The table below lists the volume per atom and Poisson's ratio of 12 crystals that contain nitrogen, all calculated with PET-OMat-S in UPET.

| crystal | structure | volume per atom (Å³) | Poisson's ratio |
|---|---|---|---|
| Zr2Ti2VN5 | Imm2 | 10.59 | 0.2966 |
| HfTi4N5 | Immm | 10.09 | 0.2591 |
| HfTaNb2N4 | P2/m | 11.16 | 0.3634 |
| In2SN | R-3m | 17.48 | 0.2949 |
| YSc3InN5 | Cmcm | 12.55 | 0.2271 |
| Ti3CrMoN5 | I4mm | 9.54 | 0.3257 |
| Ta4SeS3N4 | I4mm | 13.24 | 0.3133 |
| YSc3AlN5 | R3m | 11.54 | 0.2312 |
| B3P2N | Imm2 | 9.66 | 0.1379 |
| ScGa2In3N6 | Cm | 14.35 | 0.2961 |
| Zr5HfN8 | I-4 | 15.90 | 0.4112 |
| TaNb3VN5 | Cm | 10.62 | 0.2294 |

Poisson's ratio and volume per atom don't follow each other in any obvious way here. Mean Poisson's ratio: 0.3446 for the 3 crystals that contain hafnium, 0.2614 for all others.